### Table of net spin moment per atom and density for crystals that contain oxygen

The table below covers 12 crystals that contain oxygen. Its columns give the net spin moment per atom and density. None of these values was measured. They come from PBE calculations in VASP 6.6.1.

```
crystal             net moment per atom (μB)  density (g/cm³)
Ca3VPO7 (I4mm)                           0.1              3.8
LiScFe2O4 (P4/mmm)                       0.7              4.6
BaCaV2O6 (P-6m2)                         0.0              4.7
CeNO4 (I4_1/amd)                         0.2              4.9
Ni3O4 (Fd-3m)                            0.0              5.9
VSn3O8 (Immm)                            0.1              6.2
CdCuGe2O6 (R3)                           0.1              6.3
NiCuO2 (P4/mmm)                          0.0              6.8
BaSrDyTaO6 (F-43m)                       0.5              7.2
Pr2CuO4 (I4/mmm)                         0.5              7.2
AlRuBi2O6 (P4/mmm)                       0.1              9.0
RuSnPb2O6 (I4/m)                         0.2              9.0
```

Knowing the density of a crystal in this table does not tell you much about its net spin moment per atom. The 3 crystals that contain vanadium have a mean density of 4.9 g/cm³. For the others the mean is 6.8 g/cm³.